Listed below are the density of states near the Fermi level and work function of 13 sheets that contain selenium, as calculated using LDA and the GPAW code. Prior to these calculations, the geometries were relaxed with PBEsol.

\begin{tabular}{lrr}
\hline
crystal & DOS within 0.2 eV of the Fermi level (states/eV per atom) & work function (eV) \\
\hline
ZrHfTaSe6 & 0.331 & 5.2 \\
TiSnSe2S2 & 0.162 & 6.0 \\
Hf4MoSe10 & 0.453 & 5.6 \\
ReMoSe4 & 0.429 & 4.5 \\
Ti2SeS3 & 0.191 & 5.8 \\
TiMoSe4 & 0.578 & 5.8 \\
VSnSe2S2 & 0.448 & 5.8 \\
ZrSe3 & 0.137 & 5.3 \\
ZrHfSn2Se8 & 0.233 & 6.0 \\
NbSeS & 0.782 & 6.0 \\
HfMoSe4 & 0.536 & 5.9 \\
TaSnSe4 & 0.430 & 5.5 \\
ZrHfNb2Se8 & 0.443 & 5.3 \\
\hline
\end{tabular}

The density of states near the Fermi level and the work function appear to be unrelated in this table.